### Work function and density of states near the Fermi level of films that contain molybdenum

Here we give the work function and density of states near the Fermi level of 7 films that contain molybdenum. The values come from PW91 calculations in SIESTA. The structures used here come from an earlier relaxation with PBE.

```
crystal,crystal structure,film,work function (eV),DOS within 0.2 eV of the Fermi level (states/eV per atom)
RuMoN2(11-20),P6_3/mmc,4.3 Å,4.220,0.805
WMoSi3Ge(110),P4mm,9.2 Å,4.195,0.505
TaMo4(010),Fmmm,9.1 Å,4.259,0.875
FeMo2(001),Fmmm,12.9 Å,4.573,0.871
TiMoSi4(110),F222,8.2 Å,4.108,0.515
WMoN2(11-20),P6_3/mmc,5.7 Å,4.184,0.582
W6Mo(11-20),R-3,6.0 Å,4.077,1.022
```

Knowing the density of states near the Fermi level of a crystal here does not tell us much about its work function. FeMo2(001) has the largest work function in the table, 4.573 eV. W6Mo(11-20) has the smallest, 4.077 eV.